I used Quantum ESPRESSO with PBEsol to calculate the density of states near the Fermi level, change in volume per atom and distance to the site's neighbours of the 7 point defects in crystals that contain silicon in this table.

```
crystal,crystal structure,defect,DOS within 0.4 eV of the Fermi level (states/eV per atom),change in volume (%),mean distance to neighbours (Å)
Sr5Si2Se,P4/mmm,20% La,0.69,-4.84,3.2737
Mo3Si,Pm-3n,4.17% W,0.48,0.07,2.8241
TiSi,Pnma,25% Hf,0.38,4.16,2.6818
Ta6Ni16Si7,Fm-3m,"Bi-doped, cell of 29 atoms",0.72,4.08,2.4298
WSiC2,P3m1,25% P,0.43,11.83,2.2350
TaSiC2,P3m1,25% B,0.37,-4.10,1.7698
MgSi2B2,Pnnm,25% N,0.30,-10.56,1.6355
```

I get the highest density of states near the Fermi level for Bi-doped Ta6Ni16Si7, at 0.72 states/eV per atom, and the lowest density of states near the Fermi level for MgSi2B2 with 25% N, at 0.30 states/eV per atom. Sorting by density of states near the Fermi level roughly sorts by distance to the site's neighbours too, since higher densities of states near the Fermi level tend to come with larger distances to the site's neighbours. Bi-doped Ta6Ni16Si7 and Mo3Si with 4.17% W go against this. Bi-doped Ta6Ni16Si7 has the higher density of states near the Fermi level of the two, 0.72 states/eV per atom compared with 0.48 states/eV per atom, but its distance to the site's neighbours, 2.4298 Å, is smaller than the 2.8241 Å of Mo3Si with 4.17% W.